### Gap between filled and empty levels and maximum atomic spin moment, calculated for point defects in crystals that contain lithium

Calculated with TPSS in VASP, the gap between filled and empty levels and maximum atomic spin moment of 6 point defects in crystals that contain lithium are listed here. All calculations use structures relaxed with PBEsol.

| crystal | crystal structure | defect | gap between filled and empty levels (eV) | max. spin moment of an atom (μB) |
|---|---|---|---|---|
| LiNbF6 | R-3 | 16.7% O | 0.999 | 0.726 |
| LiCl | Immm | Li interstitial, +1.6% biaxial strain in the (110) plane, cell of 33 atoms | 0.788 | 0.039 |
| Li2ZrF6 | P-31m | Cu interstitial, cell of 28 atoms | 0.283 | 0.178 |
| LiNbO3 | R3c | Ti-doped, cell of 40 atoms | 0.000 | 0.150 |
| LiTa2AgO6 | R3 | Ta vacancy (site 2 of 2), cell of 39 atoms | 0.000 | 0.351 |
| Li2NbBiO6 | R3 | Li-on-Nb antisite, cell of 40 atoms | 0.000 | 0.567 |

The gap between filled and empty levels averages 0.000 eV among the 3 crystals that contain oxygen and 0.690 eV among the rest. Gap between filled and empty levels and maximum atomic spin moment show no clear relation in this table.